Each row gives the calculated work function and density of states near the Fermi level for one of 7 films that contain platinum. The calculations used PBE, run in CP2K. Prior to the calculations, each structure was relaxed using PBEsol.

| crystal | crystal structure | film | work function (eV) | DOS within 0.2 eV of the Fermi level (states/eV per atom) |
|---|---|---|---|---|
| NiPtSi(100) | I-4m2 | 9.7 Å | 5.0 | 0.43 |
| Al2Pt(111) | antifluorite | 13.6 Å | 4.2 | 0.46 |
| PtSi(010) | Pnma | 3.6 Å | 5.0 | 0.61 |
| Al3CoPtIr(110) | P4mm | 8.1 Å | 5.1 | 0.62 |
| FePt(110) | – | 11 Å, Fe at the surface | 4.7 | 0.85 |
| AuPt(110) | P4/mmm | 11.9 Å | 5.6 | 0.94 |
| PtIr(010) | Pmmn | 9.6 Å | 5.6 | 1.50 |

Where the work function is larger, the density of states near the Fermi level is mostly higher too. An exception is NiPtSi(100). With a larger work function than FePt(110) (5.0 eV and 4.7 eV), it has the lower density of states near the Fermi level (0.43 states/eV per atom and 0.85 states/eV per atom).